Listed below are the band gap and basal-plane phonon-limited electron mobility at 300 K of 8 crystals of space group I-4m2, as calculated with PBEsol in Quantum ESPRESSO. The mobility also draws on other calculations: HSE06 bands from VASP, and GGA electron–phonon couplings from Quantum ESPRESSO.

| crystal | band gap (eV) | basal-plane phonon-limited electron mobility at 300 K (cm²/(V s)) |
|---|---|---|
| AlB2N3 | 3.023 | 492.57 |
| AlB2P3 | 0.439 | 352.52 |
| AlIn2N3 | 0.464 | 1501.66 |
| Sc2InN3 | 1.881 | 576.85 |
| InB2PN2 | 0.000 | 278.83 |
| AlB2As3 | 0.463 | 394.55 |
| GeSnO4 | 1.289 | 224.52 |
| TiSi2C3 | 0.751 | 96.45 |

Of all entries, AlIn2N3 has the highest basal-plane phonon-limited electron mobility at 300 K (1501.66 cm²/(V s)) and TiSi2C3 the lowest (96.45 cm²/(V s)). Knowing the band gap of a crystal here says little about its basal-plane phonon-limited electron mobility at 300 K. A close match in band gap does not mean a close match in basal-plane phonon-limited electron mobility at 300 K. AlIn2N3 has 0.464 eV and AlB2As3 0.463 eV, yet the basal-plane phonon-limited electron mobility at 300 K is 1501.66 cm²/(V s) for the one and 394.55 cm²/(V s) for the other. Compared with measurements, band gaps from PBEsol are usually too small.